The table lists the elastic constant C12 and longitudinal speed of sound of 8 crystals that contain nitrogen. All values were calculated with r2SCAN in the unnamed plane-wave code.

\begin{tabular}{lrr}
\hline
crystal & C12 (GPa) & longitudinal speed of sound (km/s) \\
\hline
WMo3N4 (P-6m2) & 214.03 & 7.94 \\
Ta2NbCN2 (P-6m2) & 201.38 & 7.05 \\
Ti2NbCN2 (P3m1) & 156.42 & 9.40 \\
Sc3GaN4 (R-3m) & 129.95 & 8.86 \\
ZrHf3N4 (Pm-3m) & 119.58 & 6.41 \\
ZnGeN2 (R3m) & 116.51 & 6.84 \\
YInN2 (P4/mmm) & 73.67 & 6.74 \\
ThBrN (P4/nmm) & 48.47 & 3.04 \\
\hline
\end{tabular}

Where the longitudinal speed of sound is higher, the elastic constant C12 is usually higher as well. One exception concerns Ti2NbCN2 and WMo3N4. Of the two, Ti2NbCN2 has the higher longitudinal speed of sound, at 9.40 km/s compared with 7.94 km/s. Its elastic constant C12 of 156.42 GPa is nevertheless lower than the 214.03 GPa found for WMo3N4. At 214.03 GPa, the elastic constant C12 of WMo3N4 is the highest in the set. At 48.47 GPa, that of ThBrN is the lowest.